Table of mean nearest-neighbour distance, band gap and density for crystals with the zinc-blende structure

For 9 crystals with the zinc-blende structure, the mean nearest-neighbour distance, band gap and density were calculated with HISS, using the unnamed code, and the results are collected in the following table. The column with the mean atomic mass requires no calculation, since it is determined by the formula alone.

```
crystal  mean nearest-neighbour distance (Å)  band gap (eV)  density (g/cm³)  mean atomic mass (u)
BN                                      1.55            6.7             3.58                 12.41
MnN                                     1.85            0.0             5.87                 34.47
CoN                                     1.81            0.0             6.64                 36.47
ZnS                                     2.33            3.9             4.13                 48.72
SiGe                                    2.39            1.3             3.98                 50.36
MgTe                                    2.79            3.7             3.76                 75.95
InSb                                    2.82            0.7             5.72                118.29
InBi                                    2.90            0.0             7.17                161.90
HgTe                                    2.82            0.2             7.89                164.09
```

On the whole, the crystals with the higher density are those with the smaller band gap. HgTe and MnN form an exception: with density values of 7.89 g/cm³ and 5.87 g/cm³, the band gap of HgTe (0.2 eV) is larger than that of MnN (0.0 eV).